In the table, 14 crystals of four elements are given with their mean nearest-neighbour distance and band gap, which were obtained from LAK calculations in VASP. Unlike the other columns, the mean atomic mass follows directly from the formula.

```
crystal,structure,mean nearest-neighbour distance (Å),mean atomic mass (u),band gap (eV)
K2Ca2SbAs,P4mm,3.17,59.17,2.024
AlGa2InSb4,R3m,2.73,96.04,0.000
TaNb2VN4,Pmm2,2.19,59.22,0.000
Y3Sc3FeP2,Amm2,2.80,57.71,0.000
Sr2NbInO6,P4/mmm,2.18,47.90,0.613
Pd2PtIrSi4,Pm,2.43,89.06,0.000
HfSnPb2O6,P4mm,2.15,80.76,3.076
LaYSc2O6,P3m1,2.24,41.37,3.860
Sr2LuFeO6,Fm-3m,2.09,50.20,0.889
AlBPN,Pmc2_1,1.79,20.69,1.545
LiAgB2S4,I-4,2.10,33.08,2.716
SrTiGa2O6,R32,1.95,37.09,2.121
Nb3Al2Mo3C4,P-3m1,2.28,55.71,0.000
Lu2NbAlO7,Cm,1.89,52.89,4.276
```

The mean nearest-neighbour distance of K2Ca2SbAs, 3.17 Å, is the largest value in the table. At the other end, 1.79 Å is obtained for AlBPN. In general, the mean nearest-neighbour distance is larger where the mean atomic mass is higher. This does not hold for every pair. HfSnPb2O6 has a higher mean atomic mass than Nb3Al2Mo3C4 (80.76 u against 55.71 u), but a smaller mean nearest-neighbour distance (2.15 Å against 2.28 Å). The mean atomic mass of K2Ca2SbAs, 59.17 u, is close to that of TaNb2VN4, 59.22 u. The mean nearest-neighbour distance, however, is 3.17 Å for K2Ca2SbAs and 2.19 Å for TaNb2VN4.